Films with (100) faces: band gap, electron affinity and ionisation energy

The table lists the band gap, electron affinity and ionisation energy of 14 films with (100) faces. All values were calculated with vdW-DF-cx in SIESTA. The atomic positions and cell shapes were taken from a prior PBEsol relaxation.

| crystal | crystal structure | film | band gap (eV) | electron affinity (eV) | ionisation energy (eV) |
|---|---|---|---|---|---|
| ZrO2(100) | Pca2_1 | 5.3 Å | 3.73 | 3.4 | 7.149 |
| HfO2(100) | P4_2/nmc | 8.9 Å | 3.36 | 1.7 | 5.063 |
| NbAlO4(100) | C2/m | 11.6 Å | 3.26 | 4.4 | 7.659 |
| MgTaNbO6(100) | P-42_1m | 9.5 Å | 2.76 | 5.0 | 7.799 |
| TaPO5(100) | P4/nmm | 16.2 Å | 2.61 | 5.0 | 7.565 |
| Zn4CdSe5(100) | I-4m2 | 8.1 Å | 1.96 | 3.7 | 5.640 |
| La2Si3N4O3(100) | P-42_1m | 7.8 Å | 1.74 | 2.0 | 3.769 |
| LiAgSe(100) | P2_1 | 4.1 Å | 1.49 | 2.6 | 4.055 |
| Ga3AsP2(100) | Cmc2_1 | 11.6 Å | 1.39 | 3.8 | 5.155 |
| SnPb4Se5(100) | I4/mmm | 4.3 Å | 1.38 | 3.3 | 4.658 |
| AlIn4As3P2(100) | I-4m2 | 8.4 Å | 1.18 | 3.9 | 5.059 |
| NaZnAs(100) | P4/nmm | 4.1 Å | 0.69 | 2.5 | 3.149 |
| Sr4BiSb(100) | I4mm | 5.0 Å | 0.27 | 0.5 | 0.791 |
| NaNiO2(100) | C2/m | 5.0 Å | 0.23 | 6.1 | 6.319 |

The electron affinity generally increases with the ionisation energy. This holds for most, though not necessarily all, of the crystals. An example against the trend is ZrO2(100). Its ionisation energy of 7.149 eV exceeds the 5.059 eV of AlIn4As3P2(100). Its electron affinity of 3.4 eV is nonetheless smaller than that of AlIn4As3P2(100), which is 3.9 eV. The electron affinity of NaNiO2(100) is the largest in this set, at 6.1 eV. At the other end, Sr4BiSb(100) has an electron affinity of 0.5 eV.